### A comparison of density, effective electron mass and effective hole mass for crystals that contain indium

This table gives calculated values of the density, effective electron mass and effective hole mass for 7 crystals that contain indium, with every calculation done in VASP at the PBEsol level.

\begin{tabular}{lrrrr}
\hline
crystal & structure & density (g/cm³) & electron mass (mₑ) & hole mass (mₑ) \\
\hline
In2CdSe4 & P-42m & 5.52 & 0.11 & 0.743 \\
Sc4InN5 & C2/m & 5.28 & 0.40 & 0.510 \\
Sc2GaIn2N5 & Imm2 & 6.65 & 0.15 & 0.480 \\
AlGa4InN6 & P3 & 5.92 & 0.17 & 0.428 \\
AlGa2In2N5 & R3m & 6.05 & 0.09 & 0.277 \\
Al4In2As5P & Pm & 4.27 & 0.10 & 0.192 \\
AlGa2In2As3P2 & Cm & 4.79 & 0.05 & 0.118 \\
\hline
\end{tabular}

There is a tendency in the table for a larger effective hole mass to go together with a larger effective electron mass, even if not every crystal fits it. In2CdSe4 does not follow this trend, however: its effective hole mass is larger than that of AlGa4InN6 (0.743 mₑ against 0.428 mₑ), yet its effective electron mass, 0.11 mₑ, is smaller than the 0.17 mₑ of AlGa4InN6.